## Calculated lattice parameter a, elastic constant C11 and elastic constant C12 of crystals of space group P-42m

Calculated values of lattice parameter a, elastic constant C11 and elastic constant C12 for 20 crystals of space group P-42m follow. Method: PET-MAD-S 1.6. Program: UPET 0.3.1.

| crystal | a (Å) | C11 (GPa) | C12 (GPa) |
|---|---|---|---|
| ScAl5Ga2N8 | 4.46 | 272.54 | 148 |
| ScAlGa2N4 | 4.58 | 248.87 | 148 |
| ScAl2GaN4 | 4.51 | 248.89 | 144 |
| ScGa6InN8 | 4.61 | 242.55 | 141 |
| YAl2GaN4 | 4.60 | 230.37 | 140 |
| YAlGa2N4 | 4.69 | 230.82 | 138 |
| YGa6InN8 | 4.66 | 231.00 | 135 |
| Si14GeC | 5.31 | 157.82 | 65 |
| Cu2AuAsSe4 | 5.71 | 81.88 | 60 |
| In4As2PN | 5.76 | 97.06 | 60 |
| Si14GeSn | 5.53 | 131.12 | 57 |
| MgZn2CdS4 | 5.55 | 84.80 | 57 |
| Si14GePb | 5.54 | 127.53 | 56 |
| Cu2AuAsTe4 | 6.09 | 65.60 | 48 |
| Ga4Sb2AsP | 5.83 | 91.25 | 42 |
| Tl5CuSe8 | 5.95 | 40.52 | 23 |
| TaNbCu6Te8 | 5.96 | 62.77 | 19 |
| Li6WGeS8 | 6.03 | 25.32 | 3 |
| Li6WSnS8 | 6.06 | 26.95 | 2 |
| Li6WSiS8 | 6.02 | 27.31 | 2 |

The lattice parameter a ranges from 4.46 Å for ScAl5Ga2N8 to 6.09 Å for Cu2AuAsTe4. Crystals with a larger lattice parameter a mostly have a lower elastic constant C11. Cu2AuAsTe4 is an exception: its lattice parameter a is larger than that of Li6WSiS8 (6.09 Å against 6.02 Å), yet its elastic constant C11 is higher (65.60 GPa against 27.31 GPa). YGa6InN8 is also an exception: its lattice parameter a is larger than that of YAl2GaN4 (4.66 Å against 4.60 Å), yet its elastic constant C11, 231.00 GPa, is higher than the 230.37 GPa of YAl2GaN4. In the series Li6WSiS8 6.02 Å, Li6WGeS8 6.03 Å, Li6WSnS8 6.06 Å, one element moves down its group and the lattice parameter a rises at each step.

Not all of these crystals need be makeable. Calculations of this kind do not decide that, and some exist only on paper.